Exercise: density, shear modulus and maximum zone-centre phonon frequency without LO shift for a set of crystals of space group Imm2 that contain tin

The table below lists the density, shear modulus and maximum zone-centre phonon frequency without LO shift of 12 crystals of space group Imm2 that contain tin, all calculated with PET-OMAD-S in UPET.

| crystal | density (g/cm³) | shear modulus (GPa) | max. phonon at Γ, no LO shift (cm⁻¹) |
|---|---|---|---|
| GeSn2Pb2 | 6.9 | 14 | 195 |
| SiSn8C | 5.7 | 17 | 385 |
| Ge4Sn2Pb3C | 7.1 | 21 | 399 |
| Si2GeSn3 | 4.9 | 25 | 336 |
| SiGe3Sn2 | 5.1 | 29 | 343 |
| Si3GeSn2 | 4.4 | 31 | 433 |
| Si5Ge7Sn2 | 4.6 | 37 | 388 |
| Si4Ge5Sn | 4.4 | 38 | 392 |
| Si9Sn | 2.9 | 43 | 492 |
| Si4Ge4SnC | 4.5 | 45 | 518 |
| Si2GeSn3N8 | 6.4 | 139 | 849 |
| Si4SnC5 | 4.3 | 143 | 845 |

- As a general tendency, where the maximum zone-centre phonon frequency without LO shift is higher, the shear modulus is higher too.
- Compare SiSn8C with Si2GeSn3. The maximum zone-centre phonon frequency without LO shift of SiSn8C is higher (385 cm⁻¹ against 336 cm⁻¹), while its shear modulus is lower (17 GPa against 25 GPa).
- A further case runs against the trend. For Ge4Sn2Pb3C the maximum zone-centre phonon frequency without LO shift is 399 cm⁻¹ and for SiGe3Sn2 it is 343 cm⁻¹, so Ge4Sn2Pb3C has the higher maximum zone-centre phonon frequency without LO shift. Even so, the shear modulus of Ge4Sn2Pb3C, 21 GPa, is lower than the 29 GPa of SiGe3Sn2.
- No crystal in the table exceeds the maximum zone-centre phonon frequency without LO shift of Si2GeSn3N8, which is 849 cm⁻¹, and none falls below that of GeSn2Pb2, which is 195 cm⁻¹.

Calculations of this kind do not show whether all of these crystals can be made, and some of them exist only on paper.